## Change in volume per atom, substitution energy and distance to the site's neighbours across point defects in crystals that contain bismuth

This page lists the change in volume per atom, substitution energy and distance to the site's neighbours of 13 point defects in crystals that contain bismuth. I calculated all values with MACE-MPA-0 in MACE.

| crystal | crystal structure | defect | change in volume (%) | substitution energy (eV) | mean distance to neighbours (Å) |
|---|---|---|---|---|---|
| YBi2BrO4 | P4/mmm | I-doped, cell of 32 atoms | 1.439 | 0.62 | 3.74 |
| Bi2TeO2 | I4/mmm | As-doped, cell of 25 atoms | −1.248 | 1.58 | 3.72 |
| Ca4BiAs | I4mm | Si-doped, cell of 30 atoms | 0.539 | 1.44 | 3.21 |
| KBiTe2 | R-3m | P-doped, −0.8% biaxial strain in the (0001) plane, cell of 28 atoms | −0.866 | 1.38 | 3.19 |
| BiSeI | Pnma | Pb-doped, cell of 24 atoms | 1.280 | −0.10 | 3.14 |
| Nb6BiSb | Pm-3 | Ga-doped, cell of 32 atoms | −0.697 | 0.32 | 2.95 |
| LuScPt2Bi2 | R3m | Zn-doped, cell of 24 atoms | 0.950 | 2.61 | 2.92 |
| YNiBi | half-Heusler | Se-doped, cell of 24 atoms | −1.084 | −0.03 | 2.86 |
| Cs2AgBiCl6 | Fm-3m | Pb-doped, cell of 40 atoms | 3.733 | −0.94 | 2.84 |
| CuAuSnBi | P3m1 | Ga-doped, cell of 36 atoms | −0.769 | 0.16 | 2.78 |
| Rh2Bi | antifluorite | Pb-doped, cell of 24 atoms | 0.059 | 0.36 | 2.72 |
| Ba2TaBiO6 | R-3 | Pb-doped, cell of 40 atoms | 0.495 | 0.43 | 2.45 |
| AlBiO3 | R3c | Ge-doped, cell of 40 atoms | 0.008 | 0.51 | 2.36 |

The largest change in volume per atom in the table belongs to Pb-doped Cs2AgBiCl6 (3.733 %), the smallest to As-doped Bi2TeO2 (−1.248 %). Substitution energy does not follow change in volume per atom in any obvious way in these data. I treat the defects as neutral, with energies given for atoms exchanged with the pure elements.